The table gives calculated values for 8 hydrogen interstitials. It shows the maximum atomic spin moment and maximum gap near the Fermi level. We used PBEsol in GPAW for all of them.

| crystal | crystal structure | defect | max. spin moment of an atom (μB) | max. gap near the Fermi level (eV) |
|---|---|---|---|---|
| RbH | I4/mmm | H interstitial, −2% biaxial strain in the (001) plane, cell of 33 atoms | 0.034 | 1.73 |
| ZnTe | I-4m2 | H interstitial, +1.6% biaxial strain in the (001) plane, cell of 33 atoms | 0.134 | 0.56 |
| ZnSe | I-4m2 | H interstitial, +1.2% biaxial strain in the (001) plane, cell of 33 atoms | 0.155 | 1.00 |
| ScAsO4 | I4_1/amd | H interstitial, cell of 37 atoms | 0.203 | 1.92 |
| Y2TeO6 | R-3 | H interstitial, cell of 37 atoms | 0.217 | 1.88 |
| CaF2 | I4/mmm | H interstitial, +1.5% biaxial strain in the (001) plane, cell of 25 atoms | 0.244 | 2.88 |
| K2PtF6 | P-3m1 | H interstitial, cell of 28 atoms | 0.646 | 0.94 |
| VCu3Se4 | P-43m | H interstitial, cell of 33 atoms | 0.710 | 0.63 |

The maximum gap near the Fermi level is largest for the H interstitial in CaF2, at 2.88 eV. It is smallest for the H interstitial in ZnTe, at 0.56 eV. In this table, the maximum gap near the Fermi level and the maximum atomic spin moment do not seem to be related.